Computed net spin moments per atom for a set of crystals that contain niobium

This table gives calculated net spin moments per atom for 10 crystals that contain niobium. The method is PBEsol, and the program is VASP. The column of mean atomic masses is derived from the formulas rather than computed.

| crystal | structure | net moment per atom (μB) | mean atomic mass (u) |
|---|---|---|---|
| Ca2NbFeO6 | P4/mmm | 0.250 | 32.5 |
| Hf2NbFeO8 | Cmm2 | 0.417 | 52.8 |
| Nb4VS8 | P6_3/mmc | 0.120 | 52.2 |
| Nb3MnSe6 | P6_322 | 0.416 | 80.7 |
| LiNbCrO4 | P4_322 | 0.529 | 30.8 |
| Nb4MnS8 | P6_3/mmc | 0.255 | 52.5 |
| NbCr4N5 | Immm | 0.955 | 37.1 |
| Nb6Fe7 | R-3m | 0.552 | 73.0 |
| Nb3VO8 | Immm | 0.235 | 38.1 |
| Nb2VWO8 | Cmm2 | 0.193 | 45.7 |

No clear connection between the net spin moment per atom and the mean atomic mass appears among these crystals. For the net spin moment per atom, the mean is 0.183 μB over the 3 crystals that contain vanadium and 0.482 μB over all others. Hf2NbFeO8 and Nb3MnSe6 have nearly the same net spin moment per atom, 0.417 μB and 0.416 μB, but clearly different mean atomic masses: 52.8 u and 80.7 u. A calculated result does not mean that the crystal can be made. Some of these crystals are so far only on paper.